## Notes on electron affinity and band gap in films with (0001) faces

Calculated electron affinity and band gap for 15 films with (0001) faces (r2SCAN, VASP 6.6.1). Before these runs the structures were relaxed with a different method, PBE.

```
crystal       crystal structure                               film  electron affinity (eV)  band gap (eV)
Ge4Br(0001)                   –  13 Å, H-capped, Br at the surface                    5.45          0.156
Ge3Cl(0001)                   –  10 Å, H-capped, Cl at the surface                    5.85          0.229
GeSn(0001)                 R-3m                    7.2 Å, H-capped                    4.54          0.244
Ge4H(0001)                    –   13 Å, H-capped, H at the surface                    4.20          0.249
Li2AgP(0001)           P6_3/mmc                              3.8 Å                    1.61          0.289
Ge3H(0001)                    –   10 Å, H-capped, H at the surface                    4.16          0.375
Te(0001)                 P3_121                              6.0 Å                    5.33          0.494
K3P(0001)              P6_3/mmc                             20.3 Å                    1.55          0.517
Ge3N4(0001)              P6_3/m                              4.7 Å                    5.72          0.616
Li3Sb(0001)            P6_3/mmc                             16.7 Å                    2.17          1.063
In2S3(0001)                R-3c                             11.9 Å                    5.86          1.246
Si3N4(0001)              P6_3/m                              4.4 Å                    4.46          1.574
Y2O3(0001)                 R-3c                             15.2 Å                    0.74          2.890
GeO2(0001)               P3_121                             13.4 Å                    4.97          3.855
SiO2(0001)               P3_221                             18.4 Å                    4.56          4.201
```

Between the electron affinity and the band gap there is no clear connection in this set. Taking only the 7 crystals that contain germanium gives a mean electron affinity of 4.98 eV. All other entries give 3.29 eV. GeSn(0001) and SiO2(0001) have nearly the same electron affinity (4.54 eV and 4.56 eV) but clearly different band gaps (0.244 eV and 4.201 eV). Range of electron affinity: from 0.74 eV for Y2O3(0001) up to 5.86 eV for In2S3(0001).